For 10 crystals of the CdI2 type, the table reports the minimum optical phonon frequency, maximum zone-centre phonon frequency without LO shift, band gap and lattice parameter c. These are calculated values: the unnamed code was used with r2SCAN+rVV10 throughout.

| crystal | min. optical phonon at Γ (cm⁻¹) | max. phonon at Γ, no LO shift (cm⁻¹) | band gap (eV) | c (Å) |
|---|---|---|---|---|
| CoI2 | 73.05 | 157 | 0.9 | 6.619 |
| CoBr2 | 102.28 | 196 | 1.5 | 6.087 |
| HfSe2 | 106.47 | 221 | 0.8 | 6.208 |
| CoCl2 | 167.35 | 259 | 1.5 | 5.698 |
| NbSe2 | 151.11 | 309 | 0.0 | 6.269 |
| ZrS2 | 163.57 | 328 | 1.2 | 5.861 |
| SiTe2 | 82.41 | 329 | 0.0 | 6.762 |
| HfS2 | 158.12 | 335 | 1.3 | 5.879 |
| TaS2 | 222.50 | 379 | 0.0 | 5.965 |
| HfO2 | 283.45 | 569 | 4.9 | 4.556 |

The largest lattice parameter c in the table belongs to SiTe2, at 6.762 Å. The smallest belongs to HfO2, at 4.556 Å. In most cases, a crystal whose lattice parameter c is larger has a minimum optical phonon frequency that is lower, although there are exceptions. Not every pair follows the trend. NbSe2, whose lattice parameter c is larger than that of CoBr2 (6.269 Å versus 6.087 Å), has a minimum optical phonon frequency of 151.11 cm⁻¹, which is higher than the 102.28 cm⁻¹ found for CoBr2.